## Distance to the site's neighbours, change in volume per atom and substitution energy for a set of platinum-doped crystals

Listed below are 8 platinum-doped crystals together with their distance to the site's neighbours, change in volume per atom and substitution energy, as calculated in the unnamed plane-wave code at the PBEsol level.

```
crystal  crystal structure                      defect  mean distance to neighbours (Å)  change in volume (%)  substitution energy (eV)
Nb                     bcc  Pt-doped, cell of 32 atoms                            2.826                  −0.8                      −1.8
In3Ni2               P-3m1  Pt-doped, cell of 30 atoms                            2.803                   1.4                      −0.6
IrRu                    Cm  Pt-doped, cell of 30 atoms                            2.720                   0.4                       0.4
Cr3Ir                Pm-3n  Pt-doped, cell of 32 atoms                            2.588                   0.2                       0.2
AlNi             CsCl type  Pt-doped, cell of 32 atoms                            2.576                   0.7                       0.6
Ni3Si           Cu3Au type  Pt-doped, cell of 32 atoms                            2.521                   1.8                       0.2
NbN              NiAs type  Pt-doped, cell of 36 atoms                            2.359                   0.7                       5.2
TiO2              I4_1/amd  Pt-doped, cell of 30 atoms                            1.983                   0.9                       8.7
```

There is a tendency, rather than a strict rule, for a larger distance to the site's neighbours to accompany a lower substitution energy. The trend does not hold for Pt-doped IrRu and Pt-doped Ni3Si. Although the distance to the site's neighbours of Pt-doped IrRu is larger (2.720 Å against 2.521 Å), its substitution energy of 0.4 eV is higher than the 0.2 eV of Pt-doped Ni3Si. The distance to the site's neighbours ranges from 1.983 Å for Pt-doped TiO2 up to 2.826 Å for Pt-doped Nb. The energies below are for neutral defects, where atoms are exchanged with the pure elements.